### Calculated densities of states near the Fermi level for crystals of space group P4/mmm

The table lists the densities of states near the Fermi level of 8 crystals of space group P4/mmm, calculated with PBE+U in GPAW 26.7.0. Structures were not relaxed with the method used here but earlier, with PBEsol. The mean atomic mass is not a result of the calculations. It follows directly from the formula.

```
crystal,mean atomic mass (u),DOS within 0.2 eV of the Fermi level (states/eV per atom)
SrGaCO2,40,0.64
La2VCoSe6,86,0.35
La2VCoO6,48,0.33
SrNiCO2,38,0.32
V2GaAgO6,38,0.28
La2TiRuO6,52,0.26
La2VCoS6,58,0.21
ZrCo2PbO6,51,0.12
```

SrGaCO2 has the highest density of states near the Fermi level in the table, 0.64 states/eV per atom, and ZrCo2PbO6 the lowest, 0.12 states/eV per atom. No clear connection between mean atomic mass and density of states near the Fermi level appears among the crystals listed. For La2VCoO6 0.33 states/eV per atom, La2VCoS6 0.21 states/eV per atom, La2VCoSe6 0.35 states/eV per atom, where a single element moves down its group, the density of states near the Fermi level shows no steady trend. Keep in mind that some of these crystals exist only on paper. Whether each of them can be made is not something these calculations tell us.